# Crystals of four elements: minimum direct gap and formation energy

Below are the minimum direct gap and formation energy of 8 crystals of four elements. All values were calculated with PBEsol, using ABINIT 10.8.3.

| crystal | structure | minimum direct gap (eV) | formation energy (eV/atom) |
|---|---|---|---|
| Cd3HgSeS3 | P3m1 | 0.26 | −0.5045 |
| Al2InAs2P | P3m1 | 0.91 | −0.3605 |
| AlGaAsP | Pmm2 | 1.33 | −0.4225 |
| Ga4TeSeS2 | Pm | 1.48 | −0.4419 |
| ScGaCu2O4 | P-3m1 | 1.52 | −1.8692 |
| GaAg2BiO4 | P-3m1 | 1.61 | −0.8585 |
| Ba2ZnMoO6 | Fm-3m | 2.40 | −2.4302 |
| CsNaTa2O6 | Amm2 | 2.71 | −2.6135 |

In most cases, a crystal whose formation energy is higher has a smaller minimum direct gap. An exception: AlGaAsP, with a higher formation energy than Cd3HgSeS3 (−0.4225 eV/atom against −0.5045 eV/atom), has a minimum direct gap of 1.33 eV, which is larger than the 0.26 eV of Cd3HgSeS3. The largest minimum direct gap belongs to CsNaTa2O6 (2.71 eV), the smallest minimum direct gap to Cd3HgSeS3 (0.26 eV). Averaged over the 4 crystals that contain oxygen, the minimum direct gap is 2.06 eV. Averaged over the others, it is 0.99 eV.